# Defect formation energy and density of states near the Fermi level of point defects in crystals that contain tin

We begin with a table of 11 point defects in crystals that contain tin and their defect formation energy and density of states near the Fermi level. The values come from calculations with PBE, carried out in VASP 6.6.1.

```
crystal     crystal structure                                                       defect  defect formation energy (eV)  DOS within 0.4 eV of the Fermi level (states/eV per atom)
Si3Ge3SnC                 R3m                   Ge vacancy (site 3 of 3), cell of 31 atoms                         2.758                                                       0.10
Ge3Sn                  P6_3mc                            Sn interstitial, cell of 33 atoms                         2.311                                                       0.22
Co3Ag3Sn2                R-3m                                 Sn vacancy, cell of 31 atoms                         1.938                                                       0.91
Pt2SnTe6                P-3m1                          Sn-on-Pt antisite, cell of 36 atoms                         1.042                                                       0.43
Si4GeSnC4                P3m1            Ge-on-Si antisite (site 2 of 4), cell of 30 atoms                         0.934                                                       0.13
Sn6As3I2Cl               C2/m             I-on-As antisite (site 2 of 2), cell of 36 atoms                         0.467                                                       0.21
Ta6InSn                  Pm-3                          In-on-Ta antisite, cell of 32 atoms                         0.399                                                       0.89
CdPt2Sn                 P-6m2                            Sn interstitial, cell of 33 atoms                         0.262                                                       0.36
SnGeSiC                  P3m1                          Si-on-Ge antisite, cell of 36 atoms                        −0.067                                                       0.09
SiGeSn2                   R3m  Si-on-Sn antisite (next to 1 Si and 3 Sn), cell of 28 atoms                        −0.129                                                       0.20
Si5Ge2SnC4               P3m1            Si-on-Ge antisite (3-fold site), cell of 36 atoms                        −0.298                                                       0.16
```

The defect formation energy of the Ge vacancy in Si3Ge3SnC, 2.758 eV, is the highest in the table, while that of the Si-on-Ge antisite in Si5Ge2SnC4, −0.298 eV, is the lowest. The defect formation energy and the density of states near the Fermi level seem to vary independently of each other in this table. The defects are neutral, and their energies refer to atoms exchanged with the pure elements.